### Results for crystals of space group I4/mmm: formation energy, elastic constant C33 and Poisson's ratio

We calculated the formation energy, elastic constant C33 and Poisson's ratio of 7 crystals of space group I4/mmm with PET-OMat-S. The runs were done in UPET. The table below collects the results.

| crystal | formation energy (eV/atom) | C33 (GPa) | Poisson's ratio |
|---|---|---|---|
| Ti2VN3 | -1.53 | 479.2 | 0.2552 |
| Hf2CrN3 | -1.37 | 409.7 | 0.2678 |
| Mn2Ni | 0.01 | 228.6 | 0.2810 |
| TiCo2Si2 | -0.61 | 302.0 | 0.3125 |
| InNi2Cu | -0.08 | 181.6 | 0.3259 |
| Pt5Ir4 | 0.07 | 374.3 | 0.3320 |
| TaAl2Cu | -0.03 | 137.0 | 0.3927 |

Among these crystals, the formation energy is highest for Pt5Ir4 (0.07 eV/atom). It is lowest for Ti2VN3 (-1.53 eV/atom). Crystals with a higher formation energy tend to have a higher Poisson's ratio. The trend is not strict. An exception appears for Mn2Ni and InNi2Cu. Their formation energies are 0.01 eV/atom and -0.08 eV/atom, so the formation energy of Mn2Ni is higher. Their Poisson's ratios are 0.2810 and 0.3259, so the Poisson's ratio of Mn2Ni is lower.